The outward shift of the neighbours, maximum shift of a host atom and gap between filled and empty levels of point defects in crystals that contain magnesium

Using PBEsol in VASP 6.6.1, we calculated the outward shift of the neighbours, maximum shift of a host atom and gap between filled and empty levels of 12 point defects in crystals that contain magnesium, and the results are collected in the table below.

\begin{tabular}{lrrrrr}
\hline
crystal & crystal structure & defect & mean outward shift of neighbours (Å) & max. shift of a host atom (Å) & gap between filled and empty levels (eV) \\
\hline
Mg2TaMoO6 & R3 & Mo vacancy, cell of 39 atoms & 0.17 & 0.3 & 0.018 \\
MgAlGaO4 & Imma & Mg vacancy, cell of 27 atoms & 0.11 & 0.1 & 0.049 \\
MgZn3SeS3 & R3m & Mg-on-Zn antisite (next to 3 S and 1 Se), cell of 32 atoms & 0.08 & 0.1 & 1.697 \\
MgAg2SiS4 & I-4 & Si-on-S antisite, cell of 32 atoms & 0.06 & 0.2 & 0.038 \\
MgSc2S4 & spinel & Mg vacancy, cell of 27 atoms & 0.00 & 0.1 & 0.000 \\
MgZnGe2O6 & R3 & Mg-on-Zn antisite, cell of 40 atoms & -0.01 & 0.0 & 3.151 \\
MgGa2GeN4 & Pmm2 & Ge-on-Ga antisite, cell of 32 atoms & -0.06 & 0.1 & 0.000 \\
Mg4ZnCdO6 & P-3m1 & Zn-on-Cd antisite, cell of 48 atoms & -0.10 & 0.1 & 2.360 \\
MgZnTe2 & P3m1 & Zn vacancy, cell of 35 atoms & -0.10 & 0.4 & 0.000 \\
MgZn2CdO4 & P3m1 & Zn-on-Cd antisite, cell of 32 atoms & -0.17 & 0.2 & 0.596 \\
Mg4TeSe3 & Cm & Mg vacancy (site 2 of 4), cell of 31 atoms & -0.34 & 0.7 & 0.703 \\
MgZnCd4S6 & P3m1 & S vacancy (site 2 of 6), cell of 35 atoms & -0.46 & 0.7 & 1.585 \\
\hline
\end{tabular}

The outward shift of the neighbours and the gap between filled and empty levels show no clear relation to each other here. If the table is split in two, the 6 crystals that contain zinc average 1.565 eV in gap between filled and empty levels, while the remaining ones average 0.135 eV.